### Calculated mean nearest-neighbour distance, surface energy and work function of films that contain carbon

In the table that follows, 12 films that contain carbon are listed together with their mean nearest-neighbour distance, surface energy and work function, as calculated with PBEsol in GPAW.

```
crystal,crystal structure,film,mean nearest-neighbour distance (Å),surface energy (J/m²),work function (eV)
SiPbC2(11-20),R3m,8.5 Å,1.947,1.413,4.63
Hf2TiC3(10-10),P-3m1,5.5 Å,2.075,4.105,3.77
SiGePbC(11-20),P3m1,5.7 Å,2.073,0.932,4.85
Si3Ge3PbC(010),Cm,11.5 Å,2.171,0.790,4.38
TaNbC2(110),P4/mmm,8.9 Å,2.127,1.788,3.60
Ti2CN(010),Pmmn,6.4 Å,2.075,1.655,3.50
Ca2Y2As2C(11-20),P-6m2,8.3 Å,2.562,0.846,3.14
Ta2AlC(11-20),R-3m,7.7 Å,2.290,2.800,3.81
MoC(110),zinc blende,14.8 Å,1.987,2.028,4.99
MoSiC2(10-10),P6_3mc,5.4 Å,1.860,1.793,4.61
ZrHf2C3(001),Immm,9.8 Å,2.224,3.882,3.58
TiTa2VC4(010),C2/m,7.7 Å,2.068,3.667,3.99
```

The values of the mean nearest-neighbour distance extend from 1.860 Å, obtained for MoSiC2(10-10), up to 2.562 Å, obtained for Ca2Y2As2C(11-20). The mean nearest-neighbour distance and the work function are broadly related in the opposite sense, a larger mean nearest-neighbour distance usually going with a smaller work function. An exception is provided by Ta2AlC(11-20) and Ti2CN(010). The mean nearest-neighbour distance is larger for Ta2AlC(11-20), at 2.290 Å compared with 2.075 Å, yet the work function of Ta2AlC(11-20) is larger, at 3.81 eV compared with 3.50 eV. The crystals SiGePbC(11-20) and Ti2CN(010) have nearly the same mean nearest-neighbour distance (2.073 Å and 2.075 Å), yet their work functions differ clearly (4.85 eV and 3.50 eV).